Volume per atom and density for crystals that contain zirconium

Calculations with MACE-MPA-0 in MACE 0.3.16 supplied the volume per atom and density shown here for 17 crystals that contain zirconium. Unlike the other columns, the mean atomic mass comes directly from the formula, not from calculation.

| crystal | volume per atom (Å³) | density (g/cm³) | mean atomic mass (u) |
|---|---|---|---|
| ZrSiO4 (P2_1/c) | 10.4 | 4.893 | 30.55 |
| ZrHfSi4 (Amm2) | 16.4 | 6.447 | 63.68 |
| YZr2Hf (P3m1) | 24.9 | 7.499 | 112.46 |
| ScZr3 (Cu3Au type) | 23.1 | 5.716 | 79.66 |
| ZrSn3O8 (P3m1) | 30.6 | 2.605 | 47.95 |
| Mg14ZrSn (Amm2) | 22.6 | 2.530 | 34.39 |
| Zr2TiSi3O12 (P2) | 16.3 | 2.871 | 28.14 |
| Ba4ZrHf3S2O10 (P4mm) | 16.8 | 6.923 | 70.01 |
| ZrTi5 (P-6m2) | 18.3 | 5.010 | 55.09 |
| ZrSi4Ge5 (R3m) | 22.8 | 4.122 | 56.67 |
| SrZr2PbO6 (Cmmm) | 14.5 | 6.546 | 57.33 |
| ZrTiTa2O8 (Pmm2) | 10.9 | 7.997 | 52.42 |
| ZrTi3Si8 (Pmm2) | 14.9 | 4.259 | 38.29 |
| ZrNiGe (half-Heusler) | 17.1 | 7.213 | 74.18 |
| ZrHfSiO6 (P2) | 21.2 | 3.429 | 43.75 |
| ZrHfCu (I4mm) | 19.2 | 9.592 | 111.09 |
| ZrCuGe2 (P4/nmm) | 16.8 | 7.418 | 75.01 |

At 9.592 g/cm³, the density of ZrHfCu is the highest listed. Mg14ZrSn sits at the other end with 2.530 g/cm³. As a rule, though not always, the entries with a higher density also show a higher mean atomic mass. Consider ZrTiTa2O8 and ScZr3. Although the density of ZrTiTa2O8 is higher (7.997 g/cm³ against 5.716 g/cm³), its mean atomic mass is lower: 52.42 u against 79.66 u. ScZr3 is the less dense of the two even though its atoms are heavier. They take up more room: 23.1 Å³ per atom against 10.9 Å³ for ZrTiTa2O8. Density is mean atomic mass over volume per atom, so the larger volume outweighs the extra mass.